The following table contains 10 crystals that contain sodium. For each, the band gap, electronic permittivity and volume per atom were computed with r2SCAN in the unnamed code.

| crystal | band gap (eV) | electronic relative permittivity | volume per atom (Å³) |
|---|---|---|---|
| CsNaSe (half-Heusler) | 1.968 | 3.51 | 40.571 |
| Na3CuBr4 (P-43m) | 2.147 | 2.69 | 31.242 |
| Na3NbSe4 (I-43m) | 1.581 | 5.60 | 25.937 |
| Na3SbSe3S (R3m) | 1.573 | 4.97 | 25.762 |
| NaYSe2 (R-3m) | 2.285 | 5.36 | 25.592 |
| NaTaS3 (R3c) | 1.318 | 9.92 | 21.324 |
| NaLi2C3 (Imm2) | 3.740 | 2.78 | 14.438 |
| K2NaAlF6 (Fm-3m) | 8.190 | 1.95 | 13.207 |
| Na3Y2ScO6 (C2/m) | 4.913 | 3.42 | 13.073 |
| NaLiH2 (P4/mmm) | 4.319 | 3.19 | 11.225 |

There is a general tendency for the electronic permittivity to be lower in crystals with a larger band gap. One departure from the trend concerns Na3Y2ScO6 and Na3CuBr4. With a band gap of 4.913 eV, Na3Y2ScO6 lies above Na3CuBr4 at 2.147 eV, but its electronic permittivity, 3.42, is higher than that of Na3CuBr4, 2.69. For the 4 crystals that contain selenium, the band gap averages 1.852 eV. The corresponding figure for the other crystals is 4.104 eV.